Using PBEsol as implemented in the unnamed plane-wave code, the distance to the site's neighbours, change in volume per atom and substitution energy were calculated for 18 point defects in crystals that contain scandium. The results are shown below.

```
crystal	crystal structure	defect	mean distance to neighbours (Å)	change in volume (%)	substitution energy (eV)
ScN	zinc blende	Pb-doped, cell of 32 atoms	2.340	2.04	5.48
CaSc2O4	Cmcm	Cd-doped, cell of 42 atoms	2.384	-0.08	4.35
Y2ScInN4	P4mm	C-doped, cell of 32 atoms	2.344	0.66	3.42
Sc4Al2GaInN8	P2/m	Ge-doped, cell of 32 atoms	2.149	1.25	3.07
Sc3InO	Pm-3m	S-doped, cell of 35 atoms	2.370	3.47	3.06
Sc2AlInO6	R3	Si-doped, cell of 40 atoms	1.833	0.58	2.68
ScTaO4	Pnc2	Zr-doped, cell of 24 atoms	2.098	0.61	1.40
Sc3Zn2InO8	Cm	Ti-doped, cell of 28 atoms	1.913	-1.14	1.38
Sc2Au2GeSn	P-4m2	Mg-doped, cell of 24 atoms	2.693	0.08	1.33
ScPtSb	half-Heusler	Zr-doped, cell of 48 atoms	2.710	0.19	1.21
Sc6InCd	P-6m2	W-doped, cell of 24 atoms	3.054	-2.10	1.14
Sc4Ir7Si6	Im-3m	Ti-doped, cell of 34 atoms	2.814	-0.65	0.74
Sc2Al2InN5	R3m	Ge-doped, cell of 40 atoms	2.124	-1.30	0.21
ScAl2	cubic Laves	Hf-doped, cell of 24 atoms	3.132	-0.73	0.14
Mg3Sc	Cu3Au type	Cd-doped, cell of 32 atoms	3.139	-0.61	-0.42
ScInN2	R-3m	Zr-doped, +1.6% biaxial strain in the (0001) plane, cell of 28 atoms	2.274	0.23	-3.47
Sc2Ge2O7	C2/m	Si-doped, cell of 33 atoms	1.644	-1.69	-3.49
LaSc2RuO6	R3	Al-doped, cell of 40 atoms	1.969	-0.92	-5.96
```

Comparing the change in volume per atom and the distance to the site's neighbours column, we find no clear trend between them. Averaged over the 7 crystals that contain oxygen, the distance to the site's neighbours is 2.030 Å, against 2.616 Å for the remaining crystals. The distance to the site's neighbours ranges from 1.644 Å for Si-doped Sc2Ge2O7 up to 3.139 Å for Cd-doped Mg3Sc. We consider neutral defects only, with energies given for atoms exchanged with the pure elements.